### Computed volume per atom and net spin moment per atom outside the frozen 4f shells for a set of crystals of three elements

For 6 crystals of three elements, the volume per atom and net spin moment per atom outside the frozen 4f shells were calculated with PBE+U, using VASP. The results are gathered in the table below.

```
crystal    structure  volume per atom (Å³)  net moment per atom, without frozen 4f (μB)
Eu2ErRh         Pnma                 31.42                                        3.657
Nd3Eu2Ni2       C2/c                 29.64                                        2.159
GdDyPt          Pnma                 25.73                                        2.489
Sm7Gd2Co6        R-3                 23.33                                        0.950
Nd3FeO6       Cmc2_1                 15.26                                        0.500
Pr2GdNi9        R-3m                 15.02                                        0.519
```

The volume per atom ranges from 15.02 Å³ for Pr2GdNi9 to 31.42 Å³ for Eu2ErRh. Crystals with a larger volume per atom tend to have a larger net spin moment per atom outside the frozen 4f shells as well. Nd3Eu2Ni2 and GdDyPt are one example that goes against this tendency. Nd3Eu2Ni2 has the larger volume per atom (29.64 Å³ against 25.73 Å³), but its net spin moment per atom outside the frozen 4f shells is smaller: 2.159 μB against 2.489 μB.